# Calculated maximum atomic spin moment, maximum gap near the Fermi level and substitution energy of cadmium-doped crystals

Using VASP at the r2SCAN level, we have calculated the maximum atomic spin moment, maximum gap near the Fermi level and substitution energy of 14 cadmium-doped crystals. The results are collected in the table below.

| crystal | crystal structure | defect | max. spin moment of an atom (μB) | max. gap near the Fermi level (eV) | substitution energy (eV) |
|---|---|---|---|---|---|
| Y3InN4 | R-3m | Cd-doped, cell of 32 atoms | 0.10 | 1.4 | 5.78 |
| Sc2AlInO6 | R3 | Cd-doped, cell of 40 atoms | 0.12 | 3.8 | 7.26 |
| ScSbO4 | I-4 | Cd-doped, cell of 48 atoms | 0.17 | 3.6 | 8.87 |
| ZrO2 | P2_1/c | Cd-doped, cell of 24 atoms | 0.45 | 3.7 | 11.51 |
| CuBC4N4 | P-43m | Cd-doped, cell of 40 atoms | 0.05 | 3.0 | 2.35 |
| Si3N4 | P6_3/m | Cd-doped, cell of 42 atoms | 0.48 | 4.2 | 8.76 |
| Al2GaN3 | P3m1 | Cd-doped, cell of 48 atoms | 0.21 | 2.7 | 6.29 |
| KNa4Cl5 | R-3m | Cd-doped, cell of 30 atoms | 0.37 | 3.4 | 3.48 |
| Ca2SnO4 | Pbam | Cd-doped, cell of 28 atoms | 0.26 | 2.5 | 5.25 |
| ZnAlInO4 | Imma | Cd-doped, cell of 28 atoms | 0.15 | 2.2 | 3.20 |
| MgInAg2F7 | Imma | Cd-doped, cell of 44 atoms | 0.33 | 1.9 | 2.47 |
| NbInO4 | P2/c | Cd-doped, cell of 24 atoms | 0.14 | 3.7 | 3.40 |
| SiO2 | P3_221 | Cd-doped, cell of 54 atoms | 0.42 | 5.1 | 11.47 |
| BN | zinc blende | Cd-doped, cell of 54 atoms | 0.13 | 3.8 | 12.73 |

Across the table, the maximum gap near the Fermi level spans from 1.4 eV in Cd-doped Y3InN4 up to 5.1 eV in Cd-doped SiO2. A higher substitution energy is, for the most part, accompanied by a larger maximum gap near the Fermi level. One exception is Cd-doped Y3InN4 relative to Cd-doped CuBC4N4. The substitution energy is 5.78 eV for Cd-doped Y3InN4 and 2.35 eV for Cd-doped CuBC4N4, but the maximum gap near the Fermi level of Cd-doped Y3InN4, 1.4 eV, is smaller than the 3.0 eV of Cd-doped CuBC4N4. A further exception is found for Cd-doped Al2GaN3 and Cd-doped NbInO4: Cd-doped Al2GaN3 has the higher substitution energy of the two (6.29 eV against 3.40 eV), yet its maximum gap near the Fermi level (2.7 eV) is smaller than that of Cd-doped NbInO4 (3.7 eV). Defect energies are given for neutral defects, taking the pure elements as the reservoirs for exchanged atoms.